Values of maximum atomic spin moment and density of states near the Fermi level for 8 films with (111) faces. They were calculated in VASP 6.6.1 with r2SCAN. Relaxation of the structures was done earlier, with PBE.

| crystal | crystal structure | film | max. spin moment of an atom (μB) | DOS within 0.2 eV of the Fermi level (states/eV per atom) |
|---|---|---|---|---|
| Ni3Pd(111) | – | 8 Å, Ni at the surface | 0.914 | 0.976 |
| CeB6(111) | Pm-3m | 9.5 Å | 0.929 | 0.239 |
| La2CeSn9(111) | – | 8 Å, La at the surface | 0.952 | 0.732 |
| CeY2Sn9(111) | – | 8 Å, Y at the surface | 0.975 | 0.696 |
| Co2Ir4P3(111) | – | 10 Å, Co at the surface | 1.658 | 0.583 |
| VPt3(111) | Cu3Au type | 9.0 Å | 1.780 | 1.038 |
| Fe3Pd(111) | Cu3Au type | 8.6 Å | 3.152 | 1.122 |
| FePd3(111) | Cu3Au type | 9.0 Å | 3.532 | 0.640 |

Density of states near the Fermi level ranges from 0.239 states/eV per atom for CeB6(111) to 1.122 states/eV per atom for Fe3Pd(111). There is no clear link between maximum atomic spin moment and density of states near the Fermi level here. The mean density of states near the Fermi level is 0.556 states/eV per atom over the 3 crystals that contain cerium. Over the others it is 0.872 states/eV per atom.